We calculated the volume per atom and density of 10 crystals of space group I4/mmm that contain arsenic with PBE, using VASP, and collected the results in the table below. The mean atomic mass is not a calculated result. It follows directly from the formula.

| crystal | volume per atom (Å³) | mean atomic mass (u) | density (g/cm³) |
|---|---|---|---|
| AuAs3 | 19.65 | 105 | 8.9 |
| HoNb2As3 | 24.36 | 96 | 6.5 |
| CaCo2As2 | 16.53 | 62 | 6.2 |
| Ge2As | 19.81 | 73 | 6.2 |
| GaAs2 | 24.09 | 73 | 5.0 |
| AlAs4 | 24.52 | 65 | 4.4 |
| AsP2 | 19.15 | 46 | 4.0 |
| Al4As | 18.87 | 37 | 3.2 |
| Al3B2As | 15.58 | 30 | 3.2 |
| B5As2 | 15.62 | 29 | 3.1 |

Looking at the density, AuAs3 comes out on top with 8.9 g/cm³, and B5As2 comes last with 3.1 g/cm³. On the whole, the mean atomic mass goes up with the density: where the density is higher, the mean atomic mass is mostly higher too. The trend does not hold for CaCo2As2 and GaAs2. The density is 6.2 g/cm³ for CaCo2As2 and 5.0 g/cm³ for GaAs2, while the mean atomic mass is 62 u for CaCo2As2, which is lower than the 73 u of GaAs2. Why is GaAs2 less dense than CaCo2As2 when its atoms are heavier? Each atom in GaAs2 has 24.09 Å³ to itself, against 16.53 Å³ in CaCo2As2, and that larger volume wins out. Among the 3 crystals that contain aluminium, the mean density comes to 3.6 g/cm³. The other crystals reach a mean of 5.7 g/cm³.